Tabulated minimum direct gap, density and mean nearest-neighbour distance for crystals of space group P3m1

In the table that follows, 8 crystals of space group P3m1 are listed together with their minimum direct gap, density and mean nearest-neighbour distance, as calculated with GFN1-xTB in tblite 0.8.0. No calculation enters the mean atomic mass, which is fixed by the formula of each crystal.

```
crystal,minimum direct gap (eV),density (g/cm³),mean nearest-neighbour distance (Å),mean atomic mass (u)
SiC3,3.071,3.225,1.668,16.03
SiC5,2.594,3.354,1.597,14.69
Si3Ge2C5,3.537,4.109,1.955,28.96
HfSi7C8,1.371,4.111,1.949,29.45
B2AsP,2.571,4.226,2.001,31.88
B3AsN2,0.803,4.475,1.646,22.56
W3MoSe2S6,0.845,7.879,2.443,83.15
W4TeS7,1.163,8.718,2.443,90.62
```

Among the crystals listed, Si3Ge2C5 has the largest minimum direct gap, at 3.537 eV, whereas the smallest minimum direct gap, 0.803 eV, belongs to B3AsN2. Crystals with a larger minimum direct gap tend to have a lower density. An exception is provided by W4TeS7 and B3AsN2. The minimum direct gap is larger for W4TeS7, at 1.163 eV compared with 0.803 eV, yet the density of W4TeS7 is higher, at 8.718 g/cm³ compared with 4.475 g/cm³.